## Calculated shear modulus and longitudinal speed of sound of crystals that contain fluorine

Here we look at 19 crystals that contain fluorine. Their shear modulus and longitudinal speed of sound were calculated with PBE, using VASP 6.6.1, and are collected in the table. No calculation is needed for the mean atomic mass, which is determined by the formula alone.

```
crystal,structure,shear modulus (GPa),longitudinal speed of sound (km/s),mean atomic mass (u)
YSc2F9,P-3m1,35.81,7.01,29.15
NiF2,rutile,40.67,5.94,32.23
CoF2,rutile,32.89,5.73,32.31
MnF2,P4_2/mnm,27.59,5.68,30.98
Na4ClF3,Pm-3m,22.21,5.21,23.05
RbNiF3,cubic perovskite,39.87,5.16,40.23
KPdF3,cubic perovskite,19.79,4.75,40.50
CsMnF3,cubic perovskite,27.80,4.49,48.97
HfNF,P-1,44.03,4.41,70.50
RbCdF3,cubic perovskite,22.77,4.29,50.97
KAgGeF6,F-43m,9.59,3.78,37.07
Na4Br3F,Pm-3m,12.76,3.62,43.83
CsKGaAgF6,F-43m,9.57,3.55,46.36
RbHgF3,cubic perovskite,14.55,3.48,68.61
HgF2,fluorite,11.89,3.42,79.53
Hg2SnF6,P-31m,12.66,3.24,70.43
Cs2CdF4,I4/mmm,13.36,3.20,64.89
CsF,rock salt,9.80,2.79,75.95
Tl2SnF6,P-3m1,6.42,2.25,71.27
```

On the whole, the longitudinal speed of sound decreases as the mean atomic mass increases. Not every pair follows this. Although HfNF has a higher mean atomic mass than CsKGaAgF6 (70.50 u against 46.36 u), its longitudinal speed of sound is higher (4.41 km/s against 3.55 km/s).

Compare HfNF with Tl2SnF6. Their mean atomic masses are almost equal, 70.50 u and 71.27 u, while their longitudinal speeds of sound differ clearly: 4.41 km/s against 2.25 km/s. Splitting the table helps: the 3 crystals that contain mercury average 3.38 km/s in longitudinal speed of sound, while the others average 4.49 km/s.